**Table of maximum zone-centre phonon frequency without LO shift, minimum optical phonon frequency and lattice parameter a for crystals with the wurtzite structure**

The maximum zone-centre phonon frequency without LO shift, minimum optical phonon frequency and lattice parameter a given here for 6 crystals with the wurtzite structure were calculated, with revPBE+D3 as the method and SIESTA as the code.

\begin{tabular}{lrrr}
\hline
crystal & max. phonon at Γ, no LO shift (cm⁻¹) & min. optical phonon at Γ (cm⁻¹) & a (Å) \\
\hline
HgTe & 147.60 & 19.52 & 4.65 \\
HgS & 291.41 & 14.93 & 4.22 \\
ZnSe & 225.99 & 46.17 & 4.03 \\
ZnS & 349.17 & 53.84 & 3.81 \\
ZnO & 519.49 & 98.85 & 3.29 \\
BN & 1125.88 & 485.95 & 2.55 \\
\hline
\end{tabular}

BN has the highest maximum zone-centre phonon frequency without LO shift in the table, 1125.88 cm⁻¹, and HgTe the lowest, 147.60 cm⁻¹. As a rule, the lattice parameter a tends to be smaller where the maximum zone-centre phonon frequency without LO shift is higher. An example that does not fit is HgS, whose maximum zone-centre phonon frequency without LO shift (291.41 cm⁻¹) is higher than that of ZnSe (225.99 cm⁻¹), although its lattice parameter a (4.22 Å) is larger than that of ZnSe (4.03 Å). The series ZnO 519.49 cm⁻¹, ZnS 349.17 cm⁻¹, ZnSe 225.99 cm⁻¹ replaces one element by the next heavier member of its group, and the maximum zone-centre phonon frequency without LO shift drops each time.